## Calculated mean nearest-neighbour distance, surface energy, density of states near the Fermi level and net spin moment per atom of films with (001) faces that contain cobalt

Below are PBEsol values of mean nearest-neighbour distance, surface energy, density of states near the Fermi level and net spin moment per atom for 7 films with (001) faces that contain cobalt, all calculated with GPAW 26.7.0.

```
crystal        crystal structure    film  mean nearest-neighbour distance (Å)  surface energy (J/m²)  DOS within 0.2 eV of the Fermi level (states/eV per atom)  net moment per atom (μB)
FeCo(001)                   P2/c   3.4 Å                                 2.27                  2.838                                                       1.00                       2.3
Co(001)                      fcc   3.5 Å                                 2.35                  2.913                                                       1.25                       1.8
CoPt(001)                   Pmma  13.7 Å                                 2.57                  2.115                                                       1.15                       1.2
AlCoRu(001)                 Cmcm   6.4 Å                                 2.44                  2.078                                                       1.27                       0.7
FeCo2Se4(001)               C2/m   5.3 Å                                 2.24                  1.004                                                       0.90                       0.6
CoCu2(001)                I4/mmm  16.5 Å                                 2.46                  1.834                                                       0.86                       0.5
CoRuSi2(001)                P2_1   9.1 Å                                 2.33                  2.079                                                       0.47                       0.0
```

Of all entries, FeCo(001) has the largest net spin moment per atom, at 2.3 μB, and CoRuSi2(001) the smallest net spin moment per atom, at 0.0 μB. The surface energy is usually higher where the net spin moment per atom is larger. FeCo2Se4(001) runs against this trend: its net spin moment per atom is larger than that of CoRuSi2(001) (0.6 μB against 0.0 μB), yet its surface energy is lower (1.004 J/m² against 2.079 J/m²).